# Minimum direct gaps of crystals of space group Cmmm that contain oxygen

GPAW calculations with PBEsol give the minimum direct gaps of the 16 crystals of space group Cmmm that contain oxygen listed here. All crystal structures had been relaxed with r2SCAN prior to these calculations. The mean atomic mass is not a calculated result but follows from the formula.

| crystal | minimum direct gap (eV) | mean atomic mass (u) |
|---|---|---|
| BiSbO4 | 1.88 | 65.8 |
| Ta2O5 | 2.51 | 63.1 |
| TiSiO4 | 0.88 | 23.3 |
| ScNbO4 | 2.21 | 33.6 |
| Sr2Cl2O | 3.74 | 52.4 |
| GeSnO4 | 1.01 | 42.6 |
| LuNbO4 | 2.35 | 55.3 |
| Ba2SrTi3O9 | 1.92 | 43.3 |
| Sr2Br2O | 3.54 | 70.2 |
| Sr3ZrTi2O9 | 2.42 | 39.6 |
| YNbO4 | 2.42 | 41.0 |
| HfTi2Pb3O9 | 2.01 | 69.3 |
| Bi4TeSO4 | 1.06 | 106.0 |
| LaNbO4 | 2.36 | 49.3 |
| Ba3ZrTi2O9 | 2.15 | 49.5 |
| Sr2I2O | 2.61 | 89.0 |

Extremes of minimum direct gap: Sr2Cl2O at 3.74 eV and TiSiO4 at 0.88 eV. Across the table, the mean atomic mass gives little indication of the minimum direct gap. Sr2Br2O and HfTi2Pb3O9 have nearly the same mean atomic mass (70.2 u and 69.3 u) but clearly different minimum direct gaps (3.54 eV and 2.01 eV). In the series Sr2Cl2O 3.74 eV, Sr2Br2O 3.54 eV, Sr2I2O 2.61 eV, the minimum direct gap decreases steadily. Averaged over the 5 crystals that contain strontium, the minimum direct gap is 2.85 eV. The remaining crystals average 1.89 eV.